**Computed electron affinity and band gap for sheets that contain iodine**

This table gives calculated electron affinity and band gap for 10 sheets that contain iodine. The calculations used r2SCAN+D3(BJ) and were run in GPAW 26.7.0.

| crystal | form | electron affinity (eV) | band gap (eV) |
|---|---|---|---|
| BiIO | 3 layers | 4.7 | 1.901 |
| HgI2 | 2 layers | 4.4 | 1.909 |
| ZrIN | 2 layers | 4.4 | 1.738 |
| Cd2I3Cl | 3 layers | 4.2 | 2.480 |
| PbI2 | 4 layers | 3.8 | 2.697 |
| GeI2 | single layer | 3.6 | 2.443 |
| YSbI6 | single layer | 3.5 | 3.003 |
| CaI2 | single layer | 2.7 | 4.361 |
| CuI | parallel, I over Cu | 2.6 | 2.334 |
| MgI2 | 4 layers | 2.4 | 4.268 |

Ordering the crystals by rising electron affinity puts them roughly in order of falling band gap. PbI2 and CuI are an exception. PbI2 has a larger electron affinity than CuI (3.8 eV and 2.6 eV), but a larger band gap (2.697 eV and 2.334 eV).